**Crystals of four elements: Young's modulus and effective electron mass**

The table below lists the Young's modulus and effective electron mass of 16 crystals of four elements, calculated with LDA in the unnamed code.

| crystal | Young's modulus (GPa) | electron mass (mₑ) |
|---|---|---|
| Sc6GaInN8 (Immm) | 355.62 | 0.23 |
| ScAl2BiO6 (P4/mmm) | 334.70 | 0.55 |
| YSc2AlO6 (R3) | 218.87 | 1.61 |
| ThHfSi2O8 (I-4m2) | 212.47 | 1.65 |
| ScAlGa2O6 (Cm) | 195.78 | 0.38 |
| LiTa2AgO6 (R32) | 187.19 | 0.61 |
| MgZnIn4O8 (F-43m) | 167.04 | 0.22 |
| YScV2O8 (I-4) | 157.29 | 2.01 |
| Mg2ZnCdO4 (P3m1) | 97.44 | 0.24 |
| Ga2In3As2P3 (Imm2) | 95.81 | 0.03 |
| MgZn4CdSe6 (P3m1) | 60.97 | 0.10 |
| MgZn3Cd2Se6 (P31m) | 56.70 | 0.09 |
| Mg2Zn3CdSe6 (P31m) | 55.81 | 0.11 |
| ZnCd3Te2Se2 (Cmm2) | 48.45 | 0.05 |
| Mg4ZnCdSe6 (P3m1) | 44.81 | 0.14 |
| CsPbBr2Cl (P4/mmm) | 26.15 | 0.17 |

Sc6GaInN8 has the highest Young's modulus in the table, 355.62 GPa, and CsPbBr2Cl the lowest, 26.15 GPa. As a rule, a larger effective electron mass goes with a higher Young's modulus in this table, with some exceptions. Compare YScV2O8 and Sc6GaInN8: the effective electron mass is larger for YScV2O8 (2.01 mₑ, against 0.23 mₑ), but the Young's modulus is lower (157.29 GPa, against 355.62 GPa). A further case is CsPbBr2Cl compared with Ga2In3As2P3. Their effective electron mass values are 0.17 mₑ and 0.03 mₑ, so the larger effective electron mass belongs to CsPbBr2Cl, while their Young's modulus values are 26.15 GPa and 95.81 GPa, which means the Young's modulus of CsPbBr2Cl is lower. Taking the 5 crystals that contain scandium on their own, their Young's modulus averages 252.45 GPa, against 95.71 GPa for the rest.